Computed values of product of resistivity and mean free path and Drude plasma energy for crystals that contain ruthenium

Calculations with r2SCAN, run in the unnamed plane-wave code, provide the product of resistivity and mean free path and Drude plasma energy of the 18 crystals that contain ruthenium listed below. The atomic positions and cell shapes had been optimized beforehand with PBEsol.

```
crystal            resistivity × mean free path (×10⁻¹⁶ Ω m²)  Drude plasma energy (eV)
RuWN (P4/nmm)                                           7.620                      5.94
AlCuRu (I4mm)                                           7.657                      4.88
TaNbRu2 (P4/mmm)                                        7.987                      5.77
TiTa2Ru3 (P-3m1)                                        8.194                      5.03
CuAg2Ru (P3m1)                                          8.373                      6.14
Al4CuRu (I422)                                          9.641                      5.93
Ti2CuRu (P4mm)                                         10.217                      4.10
TiTaRu2 (P4/mmm)                                       10.287                      4.71
RuC2 (Pmmn)                                            10.580                      4.70
TiAl2Ru3 (P-3m1)                                       10.848                      4.68
Ta2NbRu3 (P4/mmm)                                      10.938                      4.67
TiGaAgRu (I-4m2)                                       11.060                      4.67
TiAlAgRu (I-4m2)                                       11.515                      4.46
CoRuSi2 (P4/mmm)                                       13.030                      4.40
RuP2 (Immm)                                            14.620                      4.99
Ti2NbRu3 (P4/mmm)                                      14.890                      4.09
RuB2 (Pmmn)                                            19.333                      3.68
NbAlRu2 (P4/mmm)                                       20.357                      3.96
```

The Drude plasma energy is highest for CuAg2Ru, with 6.14 eV, and lowest for RuB2, with 3.68 eV. As a rule, those crystals whose product of resistivity and mean free path is larger have a Drude plasma energy that is lower. Not every crystal fits. RuP2 has a larger product of resistivity and mean free path than Ti2CuRu (14.620 ×10⁻¹⁶ Ω m² against 10.217 ×10⁻¹⁶ Ω m²), but a higher Drude plasma energy (4.99 eV against 4.10 eV).